**Formation energy, density and volume per atom for a set of crystals that contain oxygen**

This table covers 11 crystals that contain oxygen. The columns give formation energy, density and volume per atom, calculated with SevenNet-0 using SevenNet. No calculation was needed for the mean atomic mass. The formula gives it.

```
crystal    structure  formation energy (eV/atom)  density (g/cm³)  volume per atom (Å³)  mean atomic mass (u)
HfO2          Pca2_1                     -3.5693             10.4                  11.2                  70.2
PtSnBi2O6        R-3                     -1.0241              9.6                  14.3                  82.8
Ta2O5           C2/c                     -2.8740              8.4                  12.4                  63.1
HfSO           P2_13                     -2.5547              8.1                  15.4                  75.5
Ba2TaBiO6        R-3                     -2.5908              7.8                  16.2                  76.1
Ba2NaReO6      Fm-3m                     -2.3203              6.5                  14.9                  58.0
NbSeO           Cmmm                     -1.5347              6.2                  16.9                  62.6
LaScO3           R3c                     -3.5602              5.6                  13.8                  46.4
Sr2TiSnO6       Pmm2                     -2.7008              5.5                  13.2                  43.8
Ca3PbO         Pm-3m                     -1.5658              4.9                  23.3                  68.7
Si3GeO8          R3m                     -2.5022              2.2                  18.2                  23.7
```

The volume per atom ranges from 11.2 Å³ for HfO2 to 23.3 Å³ for Ca3PbO. Where the volume per atom is larger, the formation energy is usually higher too. The tendency does not hold for Si3GeO8 and PtSnBi2O6. Si3GeO8 has a larger volume per atom (18.2 Å³ vs. 14.3 Å³). Its formation energy is nonetheless lower (-2.5022 eV/atom vs. -1.0241 eV/atom).

Whether all of these crystals can be made is not shown by the calculations. Some exist only on paper.